Crystals of space group Pmc2_1 that contain silicon: density and lattice parameter c

For 7 crystals of space group Pmc2_1 that contain silicon, density and lattice parameter c were calculated with PET-OMat-S using UPET. The results are given below.

| crystal | density (g/cm³) | c (Å) |
|---|---|---|
| CoNiSi2 | 6.1 | 5.28 |
| TiSiO4 | 2.0 | 5.34 |
| NiPdSi2 | 6.8 | 5.47 |
| ZrRuSi2 | 6.4 | 5.88 |
| PdPtSiSn | 10.4 | 5.89 |
| TiCoNi2Si2 | 6.3 | 6.00 |
| HfPtSi2 | 10.7 | 6.03 |

Crystals with a larger lattice parameter c mostly have a higher density as well. The tendency does not hold for TiCoNi2Si2 compared with NiPdSi2. Although the lattice parameter c of TiCoNi2Si2 is larger (6.00 Å against 5.47 Å), its density, 6.3 g/cm³, is lower than the 6.8 g/cm³ of NiPdSi2.